The table below holds the Poisson's ratio, bulk modulus and transverse speed of sound for 10 crystals that contain fluorine. All values are computed with PET-MAD-S 1.6 in UPET.

```
crystal             structure  Poisson's ratio  bulk modulus (GPa)  transverse speed of sound (km/s)
Cs3BiAs2F18               P-3            0.279                15.6                              1.37
Cs3KF4                  Pm-3m            0.297                25.5                              1.70
Cs2CdPbF6                R-3m            0.318                51.0                              1.91
Ba2BrClF2              P2_1/m            0.301                41.6                              1.99
Ca4Cl5F3                   Pm            0.320                32.0                              2.17
CsCdF3       cubic perovskite            0.312                62.1                              2.18
BaSrZn2N2F2            P2_1/m            0.334                80.3                              2.29
TaSF2                  P4/mmm            0.328               111.4                              2.83
Ca3PbF8                 Pm-3m            0.299                80.9                              2.86
Na4H3F                  Pm-3m            0.152                27.4                              3.69
```

Most crystals with a higher Poisson's ratio also come out with a higher bulk modulus. Against this tendency, the bulk modulus of Ca4Cl5F3 (32.0 GPa) is lower than that of Ca3PbF8 (80.9 GPa), although Ca4Cl5F3 has a higher Poisson's ratio (0.320 against 0.299).